## Results for crystals that contain titanium: mean nearest-neighbour distance and density

In this round I calculated mean nearest-neighbour distance and density for 20 crystals that contain titanium using VASP with LDA, and I list the values here.

| crystal | mean nearest-neighbour distance (Å) | density (g/cm³) |
|---|---|---|
| TiSi8SnC10 (Pm) | 1.89 | 3.9 |
| TiSnPb2O6 (Pmm2) | 2.04 | 8.8 |
| Ti3Mo3C5 (Cm) | 2.04 | 7.0 |
| Ti4CN (I-4m2) | 2.04 | 4.8 |
| Sr2TiSnO6 (P4mm) | 2.08 | 5.9 |
| TiPb2O4 (I4/mmm) | 2.10 | 9.3 |
| Ti3Nb2N5 (I4/mmm) | 2.10 | 6.9 |
| Sr2TiPbO6 (P4/mmm) | 2.13 | 6.6 |
| ZrTiN2 (P3m1) | 2.16 | 6.7 |
| TiMo2N (P4/nmm) | 2.17 | 8.5 |
| TiNbMn3Fe (Cmc2_1) | 2.41 | 8.3 |
| TiMoSi (I4_1md) | 2.43 | 6.2 |
| TiS (NiAs type) | 2.43 | 4.7 |
| TiMoSi2 (R-3m) | 2.48 | 5.4 |
| TiCo2Ir (P4/mmm) | 2.55 | 12.6 |
| Ti3Cu2Ag (Pmmn) | 2.57 | 7.4 |
| TiSn2Se6 (R-3) | 2.59 | 6.1 |
| LiTi2 (I4/mmm) | 2.68 | 3.4 |
| ZrTiSiGe (Pmmm) | 2.69 | 6.1 |
| HfTiGe2 (P-6m2) | 2.72 | 9.2 |

I see no clear relation between density and mean nearest-neighbour distance in this table.